The formation energy, density of states near the Fermi level and volume per atom of crystals that contain lanthanum

Listed below are 18 crystals that contain lanthanum together with their formation energy, density of states near the Fermi level and volume per atom, as calculated with r2SCAN using the unnamed plane-wave code. The mean atomic mass requires no calculation, since it is determined by the formula alone.

```
crystal    structure  formation energy (eV/atom)  DOS within 0.2 eV of the Fermi level (states/eV per atom)  mean atomic mass (u)  volume per atom (Å³)
LaY4As5         R-3m                     −1.8323                                                       0.08                    87                  25.7
LaAl3Ag         I4mm                     −0.4743                                                       0.26                    66                  21.1
LaTiAl2O6        R32                     −3.2214                                                       0.27                    34                  10.2
LaMgBN        P4/nmm                     −0.7719                                                       0.30                    47                  15.8
LaGaGe        I4_1md                     −0.8511                                                       0.32                    94                  23.4
CaLaTa2O6      Fm-3m                     −2.9800                                                       0.33                    64                  13.0
LaAl2Ge2       P-3m1                     −0.5533                                                       0.34                    68                  22.5
LaInAs        I4_1md                     −0.8938                                                       0.36                   110                  27.9
CaLaRu2O6      Fm-3m                     −2.0962                                                       0.38                    48                  12.1
LaGa3Pd2      P6/mmm                     −0.8056                                                       0.38                    93                  18.3
LaRu2Si2      I4/mmm                     −0.9465                                                       0.39                    79                  17.9
LaMg3          Fm-3m                     −0.1548                                                       0.46                    53                  26.4
LaAl3Pt         I4mm                     −0.9287                                                       0.46                    83                  20.4
LaInRh         P-62m                     −0.8116                                                       0.73                   119                  23.2
LaInPd         P-62m                     −0.8940                                                       0.73                   120                  24.2
Ba3LaAs2        Immm                     −1.0436                                                       0.76                   117                  35.6
Ba3LaBi2        Immm                     −0.9269                                                       0.83                   161                  42.8
LaTiPt2      Heusler                     −0.7189                                                       0.99                   144                  20.5
```

In general, a higher density of states near the Fermi level goes with a higher mean atomic mass, although the trend is not strict. The comparison of LaMg3 with LaGaGe departs from the trend: the density of states near the Fermi level is 0.46 states/eV per atom for LaMg3 and 0.32 states/eV per atom for LaGaGe, but the mean atomic mass is 53 u and 94 u, so LaMg3 has the lower value. Likewise, CaLaRu2O6 has a higher density of states near the Fermi level than LaY4As5 (0.38 states/eV per atom versus 0.08 states/eV per atom), while its mean atomic mass is lower, at 48 u against 87 u.